For 10 crystals that contain oxygen, the band gaps were computed with rSCAN, using VASP 6.6.1. The results are given in the table. We took the structures as relaxed with PBE and did not relax them again. The mean atomic mass in the table is not a result of the calculations. It follows directly from the formula.

| crystal | structure | mean atomic mass (u) | band gap (eV) |
|---|---|---|---|
| Ag2PbO2 | C2/c | 90.99 | 1.62 |
| In2O | Pn-3m | 81.88 | 0.00 |
| HfO2 | Pca2_1 | 70.16 | 4.85 |
| WO3 | P4/ncc | 57.96 | 0.90 |
| Cu2O | Pn-3m | 47.70 | 0.68 |
| SrTiCuO4 | I4mm | 37.58 | 0.00 |
| ZrTiO4 | P-4m2 | 33.85 | 2.76 |
| SnCO4 | Cc | 32.45 | 2.10 |
| VCrO4 | Cmmm | 27.82 | 0.00 |
| SiGeO4 | P6_3 | 27.45 | 4.87 |

The band gap and the mean atomic mass do not appear to be related in any clear way for these crystals. HfO2 and SiGeO4 have nearly the same band gap (4.85 eV and 4.87 eV) but clearly different mean atomic masses: 70.16 u and 27.45 u.